Below are the calculated elastic constant C12, lattice parameter a, elastic constant C33 and Young's modulus of 11 crystals of space group P3m1 that contain nitrogen. The calculations used PBE as implemented in VASP 6.6.1.

<table>
<tr><th>crystal</th><th>C12 (GPa)</th><th>a (Å)</th><th>C33 (GPa)</th><th>Young's modulus (GPa)</th></tr>
<tr><td>B4AsPN2</td><td>128.5</td><td>2.9539</td><td>592.71</td><td>329</td></tr>
<tr><td>AlInB2N4</td><td>205.8</td><td>2.9575</td><td>594.77</td><td>157</td></tr>
<tr><td>Ga3AlN4</td><td>115.5</td><td>3.1952</td><td>361.65</td><td>270</td></tr>
<tr><td>AlIn3N4</td><td>95.6</td><td>3.4621</td><td>255.86</td><td>157</td></tr>
<tr><td>AlGaPN</td><td>64.5</td><td>3.5331</td><td>232.42</td><td>145</td></tr>
<tr><td>Al2AsN</td><td>74.5</td><td>3.5520</td><td>209.74</td><td>113</td></tr>
<tr><td>HgSiPN</td><td>51.3</td><td>3.6385</td><td>219.74</td><td>110</td></tr>
<tr><td>YInN2</td><td>94.2</td><td>3.7332</td><td>119.14</td><td>102</td></tr>
<tr><td>HgSiAsN</td><td>46.7</td><td>3.7601</td><td>185.55</td><td>89</td></tr>
<tr><td>HgSiSbN</td><td>41.1</td><td>3.9561</td><td>143.55</td><td>63</td></tr>
<tr><td>HgSiBiN</td><td>38.9</td><td>4.0335</td><td>106.23</td><td>40</td></tr>
</table>

In most pairs of crystals, the one with the larger lattice parameter a has the lower elastic constant C33. The tendency does not hold for AlInB2N4 and B4AsPN2. Although the lattice parameter a of AlInB2N4 is larger (2.9575 Å compared with 2.9539 Å), its elastic constant C33 of 594.77 GPa is higher than the 592.71 GPa of B4AsPN2. In the series HgSiPN 219.74 GPa, HgSiAsN 185.55 GPa, HgSiSbN 143.55 GPa, HgSiBiN 106.23 GPa, only one element changes, moving down a group of the periodic table, and the elastic constant C33 falls at each step.